### Mean nearest-neighbour distance and surface energy of films with (110) faces that contain gold

Here we look at 7 films with (110) faces that contain gold. For each one, PET-OMAD-S calculations in UPET 0.3.1 gave the mean nearest-neighbour distance and surface energy shown in the table.

| crystal | crystal structure | film | mean nearest-neighbour distance (Å) | surface energy (J/m²) |
|---|---|---|---|---|
| In2Au(110) | antifluorite | 4.6 Å | 2.8416 | 0.7 |
| AlAu2(110) | I4/mmm | 11.7 Å | 2.7241 | 0.8 |
| MgAu(110) | CsCl type | 6.9 Å | 2.7747 | 0.9 |
| YAu(110) | CsCl type | 5.1 Å | 2.8645 | 0.9 |
| ScAuSn(110) | half-Heusler | 4.5 Å | 2.6799 | 1.3 |
| CuAu3(110) | P4/mmm | 8.1 Å | 2.6752 | 1.3 |
| CuAu(110) | P4/mmm | 10.3 Å | 2.6465 | 1.4 |

Compare the surface energy and mean nearest-neighbour distance columns: a higher surface energy tends to go with a smaller mean nearest-neighbour distance. Not every pair follows this. For YAu(110) and AlAu2(110) the surface energy is 0.9 J/m² and 0.8 J/m², and the mean nearest-neighbour distance is 2.8645 Å and 2.7241 Å, so YAu(110) has the higher surface energy but the larger mean nearest-neighbour distance.